# Crystals of space group R-3m that contain boron: entropy at 298 K, density and Poisson's ratio

Listed below are 9 crystals of space group R-3m that contain boron together with their entropy at 298 K, density and Poisson's ratio, each obtained from a PET-OMAD-S calculation in UPET.

| crystal | entropy at 298 K (J/(K·mol of atoms)) | density (g/cm³) | Poisson's ratio |
|---|---|---|---|
| HfTi2B6 | 11.40 | 7.032 | 0.12 |
| ZrTi2B6 | 10.65 | 5.144 | 0.13 |
| Y2HfB6 | 14.79 | 7.027 | 0.14 |
| TiV2B6 | 10.21 | 5.023 | 0.15 |
| TiTa2B6 | 13.37 | 9.950 | 0.17 |
| LuHf2B6 | 16.03 | 10.957 | 0.18 |
| Lu2YB6 | 18.27 | 8.331 | 0.20 |
| V2MoB6 | 13.00 | 6.056 | 0.21 |
| TaAl2B6 | 13.83 | 6.328 | 0.23 |

Of the crystals listed, LuHf2B6 has the highest density, at 10.957 g/cm³, and TiV2B6 the lowest density, at 5.023 g/cm³. There is a general tendency for the density to be higher where the entropy at 298 K is higher, although the pattern is not strict. One departure from the trend involves Y2HfB6 and TiTa2B6. The entropy at 298 K is 14.79 J/(K·mol of atoms) for Y2HfB6 and 13.37 J/(K·mol of atoms) for TiTa2B6, whereas the density is 7.027 g/cm³ and 9.950 g/cm³ respectively, so the density of Y2HfB6 is lower despite its higher entropy at 298 K. In the same way, although the entropy at 298 K of TaAl2B6 (13.83 J/(K·mol of atoms)) is higher than that of HfTi2B6 (11.40 J/(K·mol of atoms)), the density of TaAl2B6 (6.328 g/cm³) is lower than that of HfTi2B6 (7.032 g/cm³).